# Computed values of mean nearest-neighbour distance, bulk modulus, shear modulus and transverse speed of sound for crystals that contain hafnium

The table below contains 9 crystals that contain hafnium, together with their mean nearest-neighbour distance, bulk modulus, shear modulus and transverse speed of sound as calculated in SevenNet with SevenNet-l3i5.

| crystal | mean nearest-neighbour distance (Å) | bulk modulus (GPa) | shear modulus (GPa) | transverse speed of sound (km/s) |
|---|---|---|---|---|
| Hf4TiC5 (R-3m) | 2.286 | 242 | 174.64 | 3.93 |
| Hf3CN2 (Immm) | 2.270 | 240 | 134.25 | 3.18 |
| HfMoC (P3m1) | 2.161 | 214 | 81.47 | 2.71 |
| CaHf2SnO6 (P4/mmm) | 2.221 | 166 | 80.86 | 3.34 |
| HfTiTa2O8 (Cmm2) | 2.021 | 194 | 77.79 | 3.07 |
| Hf6CoNi3Si6 (Cm) | 2.453 | 177 | 65.10 | 2.55 |
| Mg4ZrHfO8 (C2/m) | 2.055 | 127 | 60.80 | 3.55 |
| ZrHfTiGeO8 (P2) | 1.943 | 176 | 44.54 | 2.83 |
| ZrHf4SnO12 (I222) | 1.949 | 62 | 11.46 | 1.67 |

Of all crystals listed, Hf6CoNi3Si6 has the largest mean nearest-neighbour distance (2.453 Å), while ZrHfTiGeO8 has the smallest (1.943 Å). In most cases, the crystals with a higher shear modulus are also those with a larger mean nearest-neighbour distance. The tendency does not hold for every pair. For HfMoC, the shear modulus is higher than for Hf6CoNi3Si6 (81.47 GPa and 65.10 GPa), but the mean nearest-neighbour distance is smaller (2.161 Å and 2.453 Å).